**Maximum zone-centre phonon frequency without LO shift, density, minimum optical phonon frequency and volume per atom in a set of crystals that contain gold**

Below you'll find maximum zone-centre phonon frequency without LO shift, density, minimum optical phonon frequency and volume per atom of 16 crystals that contain gold, as calculated with MACE-MPA-0 in MACE 0.3.16.

| crystal | max. phonon at Γ, no LO shift (cm⁻¹) | density (g/cm³) | min. optical phonon at Γ (cm⁻¹) | volume per atom (Å³) |
|---|---|---|---|---|
| Au6PdPt (P4/mmm) | 148.5 | 17.718 | 58.3 | 17.38 |
| CuAu7 (Fm-3m) | 151.3 | 17.144 | 36.8 | 17.46 |
| Au3Pd (I4/mmm) | 152.7 | 16.718 | 83.9 | 17.32 |
| TiAu4 (I4/m) | 177.3 | 15.934 | 58.1 | 17.42 |
| Au3Sn (Fm-3m) | 91.3 | 14.898 | 63.0 | 19.77 |
| Mn2Au3Rh3 (P-4m2) | 200.9 | 13.419 | 76.3 | 15.62 |
| InAgAu3 (P3m1) | 138.3 | 12.684 | 43.9 | 21.30 |
| Ti4Au3Ir (P4/mmm) | 228.4 | 12.114 | −77.2 | 16.70 |
| NaAu2 (cubic Laves) | 175.0 | 10.918 | 48.4 | 21.14 |
| Zr2Au (I4/mmm) | 207.5 | 9.954 | 90.2 | 21.10 |
| GaAu2BiO4 (P-3m1) | 575.8 | 9.859 | 33.9 | 15.51 |
| Cd4CuAuSn4 (C2) | 147.8 | 8.119 | 17.4 | 24.24 |
| AuPO2 (R-3m) | 526.1 | 8.041 | −330.8 | 13.42 |
| Li2GaAu (F-43m) | 371.9 | 7.675 | 118.9 | 15.18 |
| Cr4InAuSe8 (F-43m) | 256.4 | 6.041 | 47.6 | 22.61 |
| NaAuCl2 (P3m1) | 229.1 | 4.186 | 14.6 | 28.85 |

The highest maximum zone-centre phonon frequency without LO shift in the table belongs to GaAu2BiO4 at 575.8 cm⁻¹, and the lowest to Au3Sn at 91.3 cm⁻¹. In general, a higher density goes with a lower maximum zone-centre phonon frequency without LO shift in this table. Against the tendency, Mn2Au3Rh3 and Cd4CuAuSn4 stand the other way round in maximum zone-centre phonon frequency without LO shift: Mn2Au3Rh3 has the higher density (13.419 g/cm³ vs. 8.119 g/cm³), but a maximum zone-centre phonon frequency without LO shift of 200.9 cm⁻¹, which is higher than 147.8 cm⁻¹. Cd4CuAuSn4 and AuPO2 have nearly the same density (8.119 g/cm³ and 8.041 g/cm³), yet their maximum zone-centre phonon frequency without LO shift differs clearly, 147.8 cm⁻¹ against 526.1 cm⁻¹. In the table above, any negative phonon frequency should be read as an imaginary one. That tells you the structure is not stable as it stands.